This exercise uses 9 crystals that contain oxygen. Their maximum atomic spin moments come from calculations with PBEsol in SIESTA. The atomic positions and cells had already been relaxed with PBE. Unlike the other values, the mean atomic mass follows directly from the formula.

| crystal | structure | max. spin moment of an atom (μB) | mean atomic mass (u) |
|---|---|---|---|
| La2ScTiO6 | P4/mmm | 0.1 | 47 |
| Sr2MnSnO6 | P4/mmm | 2.8 | 44 |
| InFeO3 | R-3 | 4.0 | 44 |
| AlCuSb4O12 | P2/m | 0.1 | 43 |
| MnNi6O8 | Fm-3m | 2.7 | 36 |
| MgTi2O4 | I4/mmm | 1.0 | 26 |
| Li2FeNiO4 | I-4m2 | 3.1 | 24 |
| TiVP4O14 | P1 | 1.0 | 22 |
| Li2VAlO4 | P2/m | 1.8 | 19 |

Now group the crystals. Those that contain titanium number 3. Their maximum atomic spin moment averages 0.7 μB, against 2.4 μB for the others. There is no clear connection between the maximum atomic spin moment and the mean atomic mass in these data.